Density and minimum direct gap in crystals of space group Pm

The table lists the density and minimum direct gap of 15 crystals of space group Pm, calculated with PBEsol in GPAW 26.7.0. Mean atomic mass follows from the formula alone and is not a result of the calculations.

```
crystal	mean atomic mass (u)	density (g/cm³)	minimum direct gap (eV)
ZrHfGe2O8	45.25	4.2	4.0
Zn3CdTe4	102.37	5.8	1.0
Mg2Zn2Se3S	56.04	4.0	1.7
Ge4Te3Se	94.04	6.2	0.3
TaNbP2O8	38.65	4.9	1.8
Zn3CdO4	46.57	6.1	0.3
Zn3CdSe4	78.05	5.5	0.9
CsRbGe2Br6	84.31	3.9	3.0
BaTiO3	46.64	6.1	2.4
ZnSnO2	54.02	6.1	1.3
Zn3CdS4	54.60	4.4	1.7
Pb6Te2Se3S	147.28	8.3	0.3
ZnCd3Se4	89.81	5.6	0.6
Si3C3N8	16.60	3.3	2.4
TaNbAs2O8	45.97	6.0	2.0
```

Averaged over the 3 crystals that contain tellurium, the minimum direct gap is 0.5 eV. For the remaining crystals it is 1.8 eV. For most crystals, the larger the minimum direct gap, the lower the density. Compare BaTiO3 and Zn3CdSe4. With 2.4 eV, the minimum direct gap of BaTiO3 is larger than the 0.9 eV of Zn3CdSe4, yet its density, 6.1 g/cm³, is higher than 5.5 g/cm³. Calculations of this kind do not show whether all of these crystals can be made. Some exist only on paper.